### Calculated values for sheets that contain rhenium: band gap and ionisation energy

Each of the 6 sheets that contain rhenium in the table has been treated with r2SCAN in VASP, and the band gap and ionisation energy given there are the results of these calculations. Before these calculations, all structures were relaxed with PBEsol.

| crystal | band gap (eV) | ionisation energy (eV) |
|---|---|---|
| Na2ReBr6 | 1.905 | 6.8 |
| Na2ReIBr5 | 1.819 | 6.7 |
| Na2ReI3Br3 | 1.691 | 6.6 |
| Na2ReI6 | 1.640 | 6.5 |
| Na2ReI4Br2 | 1.642 | 6.5 |
| NbReS4 | 1.516 | 6.0 |

At the upper end of the ionisation energy values stands Na2ReBr6 with 6.8 eV. The lower end is held by NbReS4, with 6.0 eV. A higher ionisation energy generally goes along with a larger band gap in this table.